Each of the 10 crystals that contain manganese below appears with its density, formation energy and longitudinal speed of sound. The values come from calculations with PBEsol in the unnamed plane-wave code.

| crystal | structure | density (g/cm³) | formation energy (eV/atom) | longitudinal speed of sound (km/s) |
|---|---|---|---|---|
| MgMnF6 | Fm-3m | 2.96 | -2.795 | 6.76 |
| Ti3TaMn4 | Fmmm | 8.68 | -0.297 | 6.22 |
| Mn2FeP6C6 | P-31m | 2.83 | 0.572 | 6.95 |
| Mn3Ge | Pm-3n | 8.85 | -0.083 | 6.34 |
| MnZnF6 | Fm-3m | 3.54 | -2.311 | 6.36 |
| MnRu5Sn6 | C2/m | 9.17 | -0.051 | 5.06 |
| MnCo5Pt2 | I4/mmm | 12.92 | -0.043 | 5.31 |
| YMnC | P4/nmm | 5.96 | -0.317 | 5.47 |
| MnFeC2O6 | R32 | 3.93 | -1.326 | 6.61 |
| MnFe3 | Fm-3m | 8.61 | 0.059 | 6.67 |

At the top of the range in longitudinal speed of sound stands Mn2FeP6C6 with 6.95 km/s. At the bottom stands MnRu5Sn6 with 5.06 km/s. On the whole, the longitudinal speed of sound falls as the density rises: where the density is higher, the longitudinal speed of sound is mostly lower.

Mn3Ge and YMnC run against this trend: Mn3Ge has the higher density (8.85 g/cm³ against 5.96 g/cm³), yet its longitudinal speed of sound is higher, 6.34 km/s against 5.47 km/s. Averaged over the 3 crystals that contain iron, the longitudinal speed of sound comes to 6.74 km/s, compared with 5.93 km/s for the rest.